Each row gives band gap, net spin moment per atom and mean nearest-neighbour distance for one of 7 crystals of three elements. The numbers were calculated with AM05, using SIESTA.

| crystal | band gap (eV) | net moment per atom (μB) | mean nearest-neighbour distance (Å) |
|---|---|---|---|
| TaVO4 (P-4m2) | 0.000 | 0.33 | 1.983 |
| VSnO4 (Cmmm) | 0.000 | 0.17 | 1.948 |
| Co3Pb2S2 (R-3m) | 0.000 | 0.11 | 2.323 |
| TaVSe5 (P2/m) | 0.000 | 0.08 | 2.442 |
| Cs2CrF6 (Fm-3m) | 0.000 | 0.22 | 2.134 |
| MnPbO4 (Cmmm) | 0.000 | 0.50 | 1.941 |
| Mn2P2O7 (C2/m) | 1.752 | 0.91 | 1.651 |

The largest mean nearest-neighbour distance in the table belongs to TaVSe5, at 2.442 Å. The smallest belongs to Mn2P2O7, at 1.651 Å. The net spin moment per atom and the mean nearest-neighbour distance tend to move in opposite directions. TaVO4 breaks the pattern when set beside VSnO4. Its net spin moment per atom is larger (0.33 μB against 0.17 μB). Its mean nearest-neighbour distance, however, is larger (1.983 Å against 1.948 Å).